Ionisation energy, band gap and electron affinity of single layers

For 10 single layers, we calculated the ionisation energy, band gap and electron affinity with PBEsol in Quantum ESPRESSO, and the results are collected in the table below.

| crystal | ionisation energy (eV) | band gap (eV) | electron affinity (eV) |
|---|---|---|---|
| GeSnSe4 | 5.7 | 0.22 | 5.5 |
| HfSn2Se6 | 5.8 | 0.25 | 5.6 |
| GeSnSe2S2 | 6.0 | 0.41 | 5.6 |
| MgNiBr3Cl | 6.1 | 0.77 | 5.3 |
| Hf3Se5S | 6.4 | 0.84 | 5.6 |
| PdPtSe2S2 | 5.3 | 1.23 | 4.1 |
| GaBiS3 | 6.0 | 1.72 | 4.3 |
| HgPbBr4 | 6.8 | 1.95 | 4.8 |
| CdHgBr4 | 6.9 | 2.21 | 4.7 |
| MgZnCl4 | 7.8 | 4.85 | 3.0 |

Of all entries, MgZnCl4 has the highest ionisation energy (7.8 eV) and PdPtSe2S2 the lowest (5.3 eV). Across the table, ionisation energy and band gap broadly rise together. Exceptions do occur. GeSnSe2S2 has a higher ionisation energy than PdPtSe2S2 (6.0 eV against 5.3 eV), yet its band gap is smaller (0.41 eV against 1.23 eV). Separating the 5 crystals that contain selenium from the rest gives mean ionisation energies of 5.8 eV and 6.7 eV, respectively.